Computed work function, density of states near the Fermi level and surface energy of selected films with (100) faces

Table contents: work function, density of states near the Fermi level and surface energy of 8 films with (100) faces, from PBEsol calculations performed with GPAW.

```
crystal,crystal structure,film,work function (eV),DOS within 0.2 eV of the Fermi level (states/eV per atom),surface energy (J/m²)
PdF2(100),P4_2/mnm,12.0 Å,6.69,0.731,0.442
VO2(100),rutile,9.1 Å,5.74,0.411,0.707
CaCoNiAs2(100),I-4m2,8.0 Å,4.29,0.654,1.124
Ti2SiGe(100),C2/m,4.4 Å,3.69,0.524,1.130
Pd2SiGe(100),Pmn2_1,5.1 Å,4.61,0.380,1.387
Ti2Mo2CN(100),I-4m2,4.2 Å,3.97,0.756,2.083
W2Mo3(100),C2/m,19.2 Å,4.17,0.686,3.426
HfTa4C5(100),C2/m,18.3 Å,4.46,0.327,3.937
```

The density of states near the Fermi level ranges from 0.327 states/eV per atom for HfTa4C5(100) to 0.756 states/eV per atom for Ti2Mo2CN(100). No correlation between surface energy and density of states near the Fermi level can be identified from these values.